Calculated change in volume per atom and distance to the site's neighbours of point defects in crystals that contain silicon

Here we collect 7 point defects in crystals that contain silicon. For each one the table gives the change in volume per atom and distance to the site's neighbours, calculated with RPBE using GPAW 26.7.0.

| crystal | crystal structure | defect | change in volume (%) | mean distance to neighbours (Å) |
|---|---|---|---|---|
| HfSi | Pnma | 25% Nb | −2.751 | 2.7283 |
| TiSi2 | Fddd | 25% Nb | 0.746 | 2.7221 |
| SiC | P6_3mc | Ga-doped, cell of 32 atoms | 1.463 | 2.0379 |
| Si5GeSn2 | Cm | 20% Al | 2.193 | 2.5742 |
| Si2Ge13Sn | P3m1 | 7.69% In | 2.681 | 2.7031 |
| WSi2 | I4/mmm | 25% Ga, −0.5% biaxial strain in the (001) plane | 3.231 | 2.6663 |
| Ti2NiPtSi4 | Pm | 25% Bi | 12.589 | 2.9626 |

Sorting by change in volume per atom does not bring any clear order into distance to the site's neighbours for this set. Among these crystals, Ti2NiPtSi4 with 25% Bi has the largest change in volume per atom (12.589 %) and HfSi with 25% Nb the smallest (−2.751 %).